This table gathers 12 crystals that contain lithium and gives the density of states near the Fermi level, density, band gap and volume per atom of each, as vdW-DF-cx predicts them in SIESTA.

```
crystal                DOS within 0.2 eV of the Fermi level (states/eV per atom)  density (g/cm³)  band gap (eV)  volume per atom (Å³)
LiIr (WC type)                                                               0.6            12.47            0.0                13.256
LiMgPtSn (F-43m)                                                             0.3             8.40            0.0                17.059
Li2TaO2 (P-3m1)                                                              0.2             8.16            0.0                 9.229
LiMgPdSn (F-43m)                                                             0.3             6.21            0.0                17.150
Li2TlSe2 (I4/mmm)                                                            0.5             5.56            0.0                22.453
Li2SnPbS5 (P3m1)                                                             0.3             4.53            0.0                20.387
LiGaGe (half-Heusler)                                                        0.0             4.51            0.0                18.314
CaLi4CdSn2 (R-3m)                                                            0.3             4.30            0.0                20.150
CaLi4ZnSn2 (R-3m)                                                            0.3             3.96            0.0                19.418
NaLiNbS2 (P3m1)                                                              0.5             3.17            0.0                19.570
LiMg7 (P-6m2)                                                                0.4             1.64            0.0                22.450
CaLi2 (cubic Laves)                                                          0.9             1.07            0.0                27.875
```

Where the density is higher, the volume per atom tends to be smaller. Compare Li2TlSe2 with CaLi4ZnSn2. The density is higher for Li2TlSe2, 5.56 g/cm³ against 3.96 g/cm³, and still the volume per atom of Li2TlSe2 is larger: 22.453 Å³ against 19.418 Å³. Li2TlSe2 has the larger volume per atom, yet it is the denser of the two. The reason is that its atoms are heavier on average, at 75.24 u against 46.33 u for CaLi4ZnSn2, and density is mean atomic mass divided by volume per atom. Li2SnPbS5 likewise defies the tendency when set against NaLiNbS2. Its density reaches 4.53 g/cm³, while NaLiNbS2 stops at 3.17 g/cm³. Yet the volume per atom of Li2SnPbS5, 20.387 Å³, is larger than that of NaLiNbS2, 19.570 Å³. Heavier atoms make up for the extra space. The atoms of Li2SnPbS5 average 55.57 u, those of NaLiNbS2 only 37.39 u, so Li2SnPbS5 ends up denser even with the larger volume per atom, because density is mean atomic mass over volume per atom. On average, the volume per atom comes to 22.481 Å³ for the 3 crystals that contain calcium and to 17.763 Å³ for the rest.